# Results for crystals that contain arsenic: density, formation energy and mean nearest-neighbour distance

Below you will find density, formation energy and mean nearest-neighbour distance of 9 crystals that contain arsenic. The numbers come from PBE calculations run in VASP. The mean atomic mass column is worked out from the formula and is not an output of the calculations.

\begin{tabular}{lrrrr}
\hline
crystal & density (g/cm³) & mean atomic mass (u) & formation energy (eV/atom) & mean nearest-neighbour distance (Å) \\
\hline
Ca2VAsO6 (I4/m) & 4.53 & 30.2 & -2.2603 & 1.9910 \\
Bi4AsBrO4 (C2/m) & 8.72 & 105.5 & -0.9088 & 2.4449 \\
TaNbAsN (Pc) & 9.09 & 90.7 & -0.5642 & 2.1721 \\
Al2GaIn2As5 (R3m) & 4.66 & 72.8 & -0.3324 & 2.5288 \\
AlGa2In2Sb2As3 (Cm) & 5.05 & 86.4 & -0.2420 & 2.5663 \\
Al3Ga3Sb4As2 (Pm) & 4.58 & 77.2 & -0.2127 & 2.5871 \\
GaIn2Sb2As (Pm) & 5.34 & 103.0 & -0.1549 & 2.6714 \\
AlIn4SbAs5P (Cm) & 4.90 & 84.5 & -0.1452 & 2.5962 \\
NiAs (P6\_3/mmc) & 6.40 & 66.8 & -0.0326 & 2.3368 \\
\hline
\end{tabular}

In most cases a higher mean atomic mass goes along with a higher density. The trend breaks for AlIn4SbAs5P and NiAs. With 84.5 u against 66.8 u, the mean atomic mass of AlIn4SbAs5P is higher, while its density of 4.90 g/cm³ is lower than the 6.40 g/cm³ of NiAs. AlIn4SbAs5P has the heavier atoms, but NiAs is still denser. The atoms of AlIn4SbAs5P each take up 28.644 Å³, while those of NiAs take up 17.336 Å³. Averaged over the 4 crystals that contain aluminium, the density is 4.80 g/cm³. The others average 6.82 g/cm³. For density, the range runs from 4.53 g/cm³ for Ca2VAsO6 up to 9.09 g/cm³ for TaNbAsN.